Point defects in crystals that contain zinc, outward shift of the neighbours and defect formation energy from calculation

Table contents: outward shift of the neighbours and defect formation energy of 12 point defects in crystals that contain zinc, from r2SCAN calculations performed with the unnamed plane-wave code.

```
crystal	crystal structure	defect	mean outward shift of neighbours (Å)	defect formation energy (eV)
SrZnSbF	P4/nmm	F vacancy, cell of 31 atoms	0.088	6.6
La2MgZn3Al4	P-4m2	Zn vacancy (4-fold site), cell of 29 atoms	0.026	2.3
MgZn2As2P4	P-42m	Mg vacancy, cell of 35 atoms	-0.136	1.7
ZnF2	Pbcn	F vacancy, cell of 23 atoms	-0.077	5.8
MgZnCdO3	P3m1	O vacancy (next to 3 Mg and 1 Zn), cell of 35 atoms	-0.054	5.6
MgZnCd2S4	P3m1	S vacancy (next to 3 Cd and 1 Zn), cell of 31 atoms	-0.239	2.9
Zn2SeS	P3m1	S-on-Se antisite (site 1 of 2), cell of 32 atoms	-0.079	-0.3
MgZnO2	P3m1	Mg vacancy (site 1 of 3), cell of 47 atoms	0.135	8.3
MgZn5O6	Cm	Zn vacancy (site 2 of 5), cell of 35 atoms	0.280	6.2
ZnS	wurtzite	S vacancy, cell of 35 atoms	-0.256	4.2
Zn2CdHg3Se3S3	P31m	S vacancy (next to 1 Cd and 3 Hg), cell of 35 atoms	-0.329	1.8
ZnCd2S3	Imm2	Zn vacancy, cell of 29 atoms	0.006	4.7
```

The largest outward shift of the neighbours is found for the Zn vacancy in MgZn5O6, the smallest outward shift of the neighbours for the S vacancy in Zn2CdHg3Se3S3. A higher defect formation energy is mostly accompanied by a larger outward shift of the neighbours.

The F vacancy in ZnF2 deviates from this trend: its defect formation energy (5.8 eV) exceeds that of the Zn vacancy in La2MgZn3Al4 (2.3 eV), yet its outward shift of the neighbours (-0.077 Å) is smaller than that of the Zn vacancy in La2MgZn3Al4 (0.026 Å). Crystals that contain oxygen (3 in total) show a mean outward shift of the neighbours of 0.120 Å, compared with -0.111 Å for the others.